The table below lists the elastic constant C12 and elastic constant C33 of 9 crystals that contain cobalt, as calculated with PET-OMat-S in UPET. The mean atomic mass is not a result of the calculations. It follows directly from the chemical formula.

```
crystal,structure,C12 (GPa),mean atomic mass (u),C33 (GPa)
CoSb2O4,P4_2/mbc,94,52.35,110
CoCu3,I4/mmm,128,62.39,179
Ti3Co,P4/mmm,93,50.63,183
Co2RuSi6,P-3m1,104,43.05,227
Co3Ni3Cu2,P-4m2,156,60.00,241
Co2Ni5Pt,P4/mmm,143,75.80,257
CeYCo6B4,P6/mmm,85,52.16,290
GaCo2NiN,P4/mmm,114,52.06,329
AlCo6W,P-6m2,152,70.55,369
```

No crystal in the table exceeds Co3Ni3Cu2 in elastic constant C12, which reaches 156 GPa there, and none falls below CeYCo6B4, at 85 GPa. By and large, mean atomic mass and elastic constant C12 rise together in this table, with a higher mean atomic mass usually meaning a higher elastic constant C12. Compare CeYCo6B4 with Co2RuSi6. The mean atomic mass of CeYCo6B4 is 52.16 u, that of Co2RuSi6 43.05 u, and yet the elastic constant C12 of CeYCo6B4 (85 GPa) is lower than that of Co2RuSi6 (104 GPa). Likewise, CoSb2O4 and GaCo2NiN do not follow the pattern. The mean atomic mass of CoSb2O4 is higher than that of GaCo2NiN (52.35 u and 52.06 u respectively), whereas its elastic constant C12 is lower (94 GPa against 114 GPa).